### Crystals that contain aluminium compared by effective electron mass, effective hole mass and minimum direct gap

The table lists the effective electron mass, effective hole mass and minimum direct gap of 7 crystals that contain aluminium, calculated with RPBE+D3 in GPAW. The crystal structures were relaxed beforehand with PBE. No calculation is involved in the mean atomic mass, which follows from the composition given by the formula.

```
crystal   structure  mean atomic mass (u)  electron mass (mₑ)  hole mass (mₑ)  minimum direct gap (eV)
AlGa2P3      P6_3mc                  43.2               0.342            0.30                      1.7
Al5GaN6        P31m                  24.1               0.283            0.68                      3.7
AlGa3O6          Cm                  33.2               0.267            3.43                      2.6
AlGa2N3      P6_3mc                  34.7               0.207            0.57                      2.4
AlGaInP3       P3m1                  50.7               0.127            0.25                      1.1
AlIn5P6        P3m1                  65.6               0.074            0.17                      0.8
AlGa2As3     P6_3mc                  65.2               0.049            0.13                      0.7
```

With some exceptions, the crystals with larger minimum direct gaps are those with lower mean atomic masses. AlIn5P6 and AlGa2As3 run against this tendency. Although the minimum direct gap of AlIn5P6 is larger, 0.8 eV as against 0.7 eV, its mean atomic mass (65.6 u) is higher than that of AlGa2As3 (65.2 u). The members of the series AlGa2N3 2.4 eV, AlGa2P3 1.7 eV, AlGa2As3 0.7 eV differ in a single element, taken from successive periods of one group. The minimum direct gap drops from each member to the next. Among the 3 crystals that contain phosphorus, the minimum direct gap averages 1.2 eV, and among the others it averages 2.4 eV. The minimum direct gap is largest for Al5GaN6 (3.7 eV) and smallest for AlGa2As3 (0.7 eV).